Crystals of space group C222 that contain phosphorus compared by lattice parameter c, estimated Vickers hardness and density

Each row gives the calculated lattice parameter c, estimated Vickers hardness and density of one of 10 crystals of space group C222 that contain phosphorus (MACE-MPA-0, MACE 0.3.16).

```
crystal         c (Å)  estimated Vickers hardness (GPa)  density (g/cm³)
In3As2P        6.1137                              3.52            5.085
Ga3In3As4P2    5.9357                              4.12            4.929
AlGa2In3As4P2  5.9128                              4.17            4.722
Al3In3As4P2    5.8768                              4.37            4.303
Al4Ga2SbAs4P   5.7699                              5.27            4.057
Al3P2N         5.1931                              6.53            2.609
Ga4B2SbAsP4    5.1370                              4.57            4.573
B6SbAsP4       4.6687                             10.84            4.081
Al2B4P5N       4.5882                              9.06            2.822
Al2B4PN5       4.0786                             17.86            3.228
```

Al2B4PN5 has the highest estimated Vickers hardness in the table, 17.86 GPa, and In3As2P the lowest, 3.52 GPa. Crystals with a higher estimated Vickers hardness mostly have a smaller lattice parameter c.

The trend fails for Al4Ga2SbAs4P against Ga4B2SbAsP4. With the higher estimated Vickers hardness (5.27 GPa against 4.57 GPa), Al4Ga2SbAs4P has the larger lattice parameter c (5.7699 Å against 5.1370 Å). For the 4 crystals that contain boron, the estimated Vickers hardness averages 10.58 GPa. For the others it averages 4.66 GPa.